The table below covers 10 crystals of space group C2/m that contain platinum. The density and volume per atom in it were calculated with MACE-MPA-0, using MACE. You get the mean atomic mass straight from the formula, so it isn't a calculated result.

```
crystal      mean atomic mass (u)  density (g/cm³)  volume per atom (Å³)
Ni5Pt                        81.4           11.441                  11.8
MnNi2Pt                      91.9           11.788                  12.9
Fe2CoNi3Pt2                  92.1           12.090                  12.7
Cu3Pt                        96.4           12.265                  13.1
Ta2Co3PtRu2                 117.0           14.031                  13.8
Co3Pt2                      113.4           14.392                  13.1
PtRu2                       132.4           15.310                  14.4
Pt3Ge                       164.5           17.555                  15.6
FePt3                       160.3           17.779                  15.0
PdPt4                       177.3           18.863                  15.6
```

- There's a tendency here. Where the mean atomic mass is higher, the volume per atom is usually larger as well.
- Not every crystal fits, though. Fe2CoNi3Pt2 has a mean atomic mass of 92.1 u against 91.9 u for MnNi2Pt, but its volume per atom, at 12.7 Å³, is smaller than the 12.9 Å³ of MnNi2Pt.
- The 3 crystals that contain nickel have a mean volume per atom of 12.5 Å³, and the rest have one of 14.4 Å³.